Calculations with MACE-MPA-0 in MACE give the elastic constant C44, mean nearest-neighbour distance and elastic constant C11 listed below for 11 crystals of space group R3m.

```
crystal      C44 (GPa)  mean nearest-neighbour distance (Å)  C11 (GPa)
Ga4SiPb           13.7                                2.728      46.68
MgHg4S5           12.7                                2.561      71.11
GaAuSe2            5.0                                2.496      74.63
Si2Sn3            15.9                                2.584      83.79
AlGa4In3As8       21.6                                2.519      96.89
LuYBiSb           45.0                                3.083      96.98
MgCu4O5           13.7                                1.962     175.77
CoNiRu2Si8        38.5                                2.368     191.16
Fe2NiPt           43.5                                2.556     283.14
CoNiPt2Si2        65.3                                2.311     289.58
TaMnB4           190.9                                1.906     517.62
```

The largest mean nearest-neighbour distance in the table belongs to LuYBiSb, at 3.083 Å, and the smallest to TaMnB4, at 1.906 Å. The mean nearest-neighbour distance broadly runs against the elastic constant C11: where the elastic constant C11 is higher, the mean nearest-neighbour distance is mostly smaller. One exception concerns LuYBiSb and MgHg4S5. The elastic constant C11 is higher for LuYBiSb (96.98 GPa) than for MgHg4S5 (71.11 GPa), while the mean nearest-neighbour distance of LuYBiSb, at 3.083 Å, is larger than that of MgHg4S5, at 2.561 Å. A further exception is Fe2NiPt. Its elastic constant C11 of 283.14 GPa is higher than the 74.63 GPa of GaAuSe2, yet its mean nearest-neighbour distance, 2.556 Å, is larger than that of GaAuSe2 (2.496 Å). Although the elastic constant C11 of AlGa4In3As8 (96.89 GPa) is close to that of LuYBiSb (96.98 GPa), their mean nearest-neighbour distance differs clearly: 2.519 Å against 3.083 Å.